**Results for films with (11-20) faces that contain oxygen: electron affinity, mean nearest-neighbour distance and ionisation energy**

The electron affinity, mean nearest-neighbour distance and ionisation energy in the following table are calculated values. They were obtained with LDA in Quantum ESPRESSO for 7 films with (11-20) faces that contain oxygen.

| crystal | crystal structure | film | electron affinity (eV) | mean nearest-neighbour distance (Å) | ionisation energy (eV) |
|---|---|---|---|---|---|
| ZnCdO2(11-20) | R3m | 8.3 Å | 5.22 | 1.947 | 5.961 |
| YCoO3(11-20) | R-3c | 7.9 Å | 5.39 | 1.918 | 5.465 |
| Al2CO(11-20) | P-6m2 | 5.1 Å | 3.26 | 1.918 | 5.067 |
| InGaZnO4(11-20) | R3m | 4.9 Å | 4.91 | 1.916 | 6.061 |
| LiGaO2(11-20) | R-3m | 7.2 Å | 3.54 | 1.903 | 6.083 |
| ScAlO3(11-20) | R3c | 7.5 Å | 3.14 | 1.882 | 6.870 |
| AlGaO3(11-20) | R3c | 7.3 Å | 4.98 | 1.834 | 7.339 |

If you compare the ionisation energy and the mean nearest-neighbour distance column, you will see that a higher ionisation energy mostly goes with a smaller mean nearest-neighbour distance. Not every pair fits. Take ZnCdO2(11-20) (ionisation energy 5.961 eV, mean nearest-neighbour distance 1.947 Å) and Al2CO(11-20) (ionisation energy 5.067 eV, mean nearest-neighbour distance 1.918 Å): ZnCdO2(11-20) has the higher ionisation energy, yet its mean nearest-neighbour distance is larger.